The table below lists the Fermi velocity and density of states near the Fermi level of 9 crystals that contain nickel, all of which were calculated with LDA in FLEUR. The geometries entering these calculations come from an earlier relaxation with PBEsol.

| crystal | mean Fermi velocity (×10⁵ m/s) | DOS within 0.2 eV of the Fermi level (states/eV per atom) |
|---|---|---|
| Ni3Sb (Cu3Au type) | 2.7 | 0.87 |
| AlNi2W (Heusler) | 4.0 | 0.65 |
| TiCoNiIr (Pmmm) | 2.8 | 0.97 |
| MnFeNi (P3m1) | 2.8 | 1.27 |
| FeNiPdPt (P2/m) | 2.9 | 1.14 |
| LiGa2Ni (Heusler) | 9.5 | 0.25 |
| ZnNiSb (half-Heusler) | 8.5 | 0.37 |
| NiRu3 (Pmmm) | 3.8 | 1.20 |
| NiS (rock salt) | 7.1 | 0.66 |

The table suggests that a higher density of states near the Fermi level goes, more often than not, with a lower Fermi velocity. This tendency does not hold everywhere. NiRu3 has a higher density of states near the Fermi level than Ni3Sb (1.20 states/eV per atom against 0.87 states/eV per atom), yet its Fermi velocity of 3.8 ×10⁵ m/s is higher than the 2.7 ×10⁵ m/s of Ni3Sb.